Below are minimum direct gap, Poisson's ratio, basal-plane lattice thermal conductivity at 300 K and Debye temperature for 6 crystals that contain calcium. All numbers come from our own PBEsol calculations in Quantum ESPRESSO 7.5.

| crystal | minimum direct gap (eV) | Poisson's ratio | basal-plane lattice thermal conductivity at 300 K (W/(m K)) | elastic Debye temperature (K) |
|---|---|---|---|---|
| CaMgO2 (R-3m) | 4.37 | 0.23 | 14.31 | 728 |
| CaLi2SiO4 (I-42m) | 5.86 | 0.26 | 8.04 | 662 |
| SrCaO2 (P4/mmm) | 3.24 | 0.23 | 6.12 | 524 |
| CaGeO3 (R-3c) | 2.90 | 0.30 | 2.16 | 411 |
| CaClF (P4/nmm) | 5.52 | 0.28 | 3.91 | 399 |
| CaCd2As2 (P-3m1) | 0.24 | 0.26 | 2.57 | 268 |

The Poisson's ratio and the basal-plane lattice thermal conductivity at 300 K tend to move in opposite directions: a higher Poisson's ratio usually comes with a lower basal-plane lattice thermal conductivity at 300 K. CaLi2SiO4 and SrCaO2 do not fit the tendency. With the higher Poisson's ratio (0.26 against 0.23), CaLi2SiO4 still has the higher basal-plane lattice thermal conductivity at 300 K (8.04 W/(m K) against 6.12 W/(m K)).